# Computed maximum atomic spin moments for crystals of space group R-3m that contain iridium

We calculated the maximum atomic spin moments of 7 crystals of space group R-3m that contain iridium with PBE, running the calculations in SIESTA. The table gathers the results. Before these calculations, the crystal structures had been relaxed with a different method, PBEsol. The mean atomic mass was not calculated in the usual sense. You can get it from the formula alone.

<table>
<tr><th>crystal</th><th>mean atomic mass (u)</th><th>max. spin moment of an atom (μB)</th></tr>
<tr><td>Ti4FeNiIr2</td><td>86.31</td><td>1.32</td></tr>
<tr><td>Ti4FeCoIr2</td><td>86.34</td><td>1.37</td></tr>
<tr><td>Ti4FeCuIr2</td><td>86.91</td><td>1.20</td></tr>
<tr><td>FeIr</td><td>124.03</td><td>2.61</td></tr>
<tr><td>CoIr</td><td>125.58</td><td>1.51</td></tr>
<tr><td>CrFeIr4Ge2</td><td>127.75</td><td>2.99</td></tr>
<tr><td>MnAl2Pt4Ir</td><td>135.18</td><td>3.58</td></tr>
</table>

A crystal with a larger maximum atomic spin moment will, more often than not, also have a higher mean atomic mass. Ti4FeNiIr2 and Ti4FeCuIr2 run against this tendency. Ti4FeNiIr2 has the larger maximum atomic spin moment of the two (1.32 μB and 1.20 μB), while its mean atomic mass is lower (86.31 u and 86.91 u). If we take only the crystals that contain titanium, there are 3 of them, and their mean maximum atomic spin moment is 1.30 μB. The remaining ones come to 2.67 μB. Start by finding the ends of the range. MnAl2Pt4Ir has the largest maximum atomic spin moment in the table, 3.58 μB, and Ti4FeCuIr2 has the smallest maximum atomic spin moment, 1.20 μB.